The table below lists the calculated density of states near the Fermi level and lattice parameter a of 7 crystals of space group P2_1/m, obtained with PW91 in SIESTA. Note on the columns: the mean atomic mass is derived from the formula, not from the calculations.

| crystal | mean atomic mass (u) | DOS within 0.2 eV of the Fermi level (states/eV per atom) | a (Å) |
|---|---|---|---|
| ZrHfCoP | 90 | 0.772 | 5.235 |
| Ni2SiGe | 55 | 0.325 | 5.308 |
| ZrHfCuP | 91 | 0.665 | 5.281 |
| NiIrGe2 | 99 | 0.314 | 5.363 |
| PtIrSi2 | 111 | 0.142 | 5.501 |
| ZrHfPdP | 102 | 0.706 | 5.453 |
| ZrHfPtP | 124 | 0.484 | 5.425 |

The largest lattice parameter a in the table belongs to PtIrSi2 (5.501 Å), and the smallest to ZrHfCoP (5.235 Å). Broadly, crystals with a higher mean atomic mass also tend to have a larger lattice parameter a. ZrHfCoP does not fit this tendency: its mean atomic mass is higher than that of Ni2SiGe (90 u against 55 u), yet its lattice parameter a is smaller (5.235 Å against 5.308 Å).